Calculated electron affinity, ionisation energy and band gap for films with (11-20) faces

Listed here are 8 films with (11-20) faces with their electron affinity, ionisation energy and band gap. These are calculated values, obtained with PBE in CP2K 2026.2, not measurements. All structures were first relaxed with PBEsol. Only then were the listed properties calculated, with a different method.

| crystal | crystal structure | film | electron affinity (eV) | ionisation energy (eV) | band gap (eV) |
|---|---|---|---|---|---|
| GaAlAs2(11-20) | R3m | 8.0 Å | 4.128 | 5.2 | 1.1 |
| SrCaO2(11-20) | P-6m2 | 6.8 Å | 1.010 | 2.1 | 1.1 |
| HfSiC2(11-20) | P3m1 | 6.6 Å | 2.831 | 4.0 | 1.2 |
| HgCdTe2(11-20) | P3m1 | 9.2 Å | 3.890 | 5.1 | 1.3 |
| Si3Ge(11-20) | R3m | 7.8 Å, H-capped | 3.365 | 4.7 | 1.3 |
| ScInN2(11-20) | P3m1 | 3.5 Å | 2.895 | 4.5 | 1.6 |
| AlBP2(11-20) | R3m | 3.5 Å | 4.112 | 5.7 | 1.6 |
| LiNbO3(11-20) | R-3 | 10.4 Å | 3.279 | 7.0 | 3.8 |

Among these crystals the electron affinity is largest for GaAlAs2(11-20) and smallest for SrCaO2(11-20), with values of 4.128 eV and 1.010 eV. As a rule, crystals with a higher ionisation energy also have a larger electron affinity, though the tendency is not strict. Compare LiNbO3(11-20) with GaAlAs2(11-20): the ionisation energy of LiNbO3(11-20) is higher (7.0 eV against 5.2 eV), while its electron affinity is smaller (3.279 eV against 4.128 eV). This runs against the tendency.